**Crystals that contain iodine: band gaps**

This entry collects band gaps of 12 crystals that contain iodine. We calculated everything with LDA, using Quantum ESPRESSO 7.5. Before these calculations, all structures had been relaxed with PBE. The mean atomic mass doesn't depend on the calculations at all. It follows from the formula.

| crystal | band gap (eV) | mean atomic mass (u) |
|---|---|---|
| Cs3ScI6 (Fm-3m) | 2.34 | 121 |
| Cs2IF (R-3m) | 3.18 | 103 |
| Cu2HgI4 (I-42m) | 0.43 | 119 |
| Pb2SbI (P4/mmm) | 0.00 | 166 |
| Pd2IN (P4_2) | 0.00 | 88 |
| Cs2HgPdI3Cl3 (Fmm2) | 1.31 | 106 |
| CsSnPbI5 (Fmmm) | 1.64 | 137 |
| Cs5ICl4 (P4/mmm) | 3.69 | 93 |
| Ba2SbI (P4/mmm) | 0.00 | 131 |
| Ta2PIN2 (Pc) | 0.00 | 91 |
| Pd8SbI (P-4) | 0.00 | 110 |
| SrMgI4 (R-3m) | 1.60 | 103 |

Mean band gap: 2.43 eV for the 5 crystals that contain caesium, 0.29 eV for all others. Band gap and mean atomic mass look unrelated in this set, at least as far as we can tell from the table.